Calculated values of elastic constant C12 and elastic constant C33 across crystals of space group R-3m

The table below collects the elastic constant C12 and elastic constant C33 for 13 crystals of space group R-3m. Every value comes from a PET-OMat-S calculation carried out in UPET.

| crystal | C12 (GPa) | C33 (GPa) |
|---|---|---|
| Ge2TeSe | 24.0 | 78 |
| Fe4Rh | 33.2 | 339 |
| ZrCdBi2 | 39.6 | 30 |
| Ag3Au3Sn2 | 73.6 | 104 |
| GeSnN2 | 86.0 | 247 |
| FeNiAs4 | 98.9 | 159 |
| In2FeCu4W | 101.5 | 212 |
| MgFeO2 | 106.5 | 278 |
| CoNi2Cu2 | 121.9 | 315 |
| NbMn | 140.8 | 291 |
| Ti7CN6 | 158.9 | 462 |
| GdIr3 | 189.3 | 345 |
| AlNi2PtIr4 | 219.7 | 404 |

A higher elastic constant C33 mostly goes together with a higher elastic constant C12 in this set, with some exceptions. Set against In2FeCu4W, Fe4Rh breaks the pattern: with 339 GPa its elastic constant C33 is higher than the 212 GPa of In2FeCu4W, but with 33.2 GPa its elastic constant C12 is lower than the 101.5 GPa of In2FeCu4W. With elastic constants C33 of 339 GPa and 345 GPa, Fe4Rh and GdIr3 are almost alike in this respect, yet their elastic constants C12 differ clearly, at 33.2 GPa and 189.3 GPa.